Listed are 7 crystals of three elements with their band gap and effective hole mass, as calculated with r2SCAN in VASP. Before the calculations, each structure was relaxed with PBE.

| crystal | band gap (eV) | hole mass (mₑ) |
|---|---|---|
| Si2N2O (Cmc2_1) | 5.4 | 2.34 |
| Tl3S3N (R3m) | 0.4 | 0.73 |
| SnPb4Se5 (I4/mmm) | 0.4 | 0.14 |
| SnSiO4 (I4_1md) | 2.8 | 1.46 |
| SiGe5N8 (R-3m) | 2.6 | 0.77 |
| Zn3CdTe4 (Amm2) | 1.3 | 0.22 |
| Al2CS (R3m) | 1.2 | 0.49 |

A larger band gap generally goes with a larger effective hole mass in this set. The trend does not hold for Zn3CdTe4 and Tl3S3N. With 1.3 eV against 0.4 eV, the band gap of Zn3CdTe4 is larger, while its effective hole mass, 0.22 mₑ against 0.73 mₑ, is smaller. Of the crystals listed, 3 contain silicon. Their mean band gap is 3.6 eV, compared with 0.8 eV for the others.